# Calculated mean nearest-neighbour distance, density of states near the Fermi level and surface energy for films that contain aluminium

Here you will find 7 films that contain aluminium together with their mean nearest-neighbour distance, density of states near the Fermi level and surface energy. Every value comes from an r2SCAN+D3(BJ)-ATM calculation run in the unnamed code.

| crystal | crystal structure | film | mean nearest-neighbour distance (Å) | DOS within 0.2 eV of the Fermi level (states/eV per atom) | surface energy (J/m²) |
|---|---|---|---|---|---|
| ThLuAl6(11-20) | P-6m2 | 12.6 Å | 2.7904 | 0.44 | 1.6 |
| HfAl(11-20) | WC type | 10.7 Å | 2.8459 | 0.54 | 1.6 |
| Al3Pt2(10-10) | P-3m1 | 14.6 Å | 2.4816 | 0.21 | 2.3 |
| Al2Cu(010) | Cmcm | 5.8 Å | 2.6044 | 0.43 | 1.5 |
| AlB2(10-11) | P6/mmm | 18.3 Å | 1.9079 | 0.09 | 1.7 |
| TiAl2(100) | Cmmm | 5.9 Å | 2.7437 | 0.57 | 2.1 |
| TiAl2Ag(110) | P4/mmm | 4.1 Å | 2.7136 | 0.68 | 1.6 |

Among the crystals in the table, TiAl2Ag(110) has the highest density of states near the Fermi level at 0.68 states/eV per atom, and AlB2(10-11) has the lowest at 0.09 states/eV per atom. As a rule of thumb for this set, the higher the density of states near the Fermi level, the larger the mean nearest-neighbour distance, with some exceptions. One exception is TiAl2Ag(110). Its density of states near the Fermi level is higher than that of ThLuAl6(11-20) (0.68 states/eV per atom against 0.44 states/eV per atom), yet its mean nearest-neighbour distance is smaller (2.7136 Å against 2.7904 Å).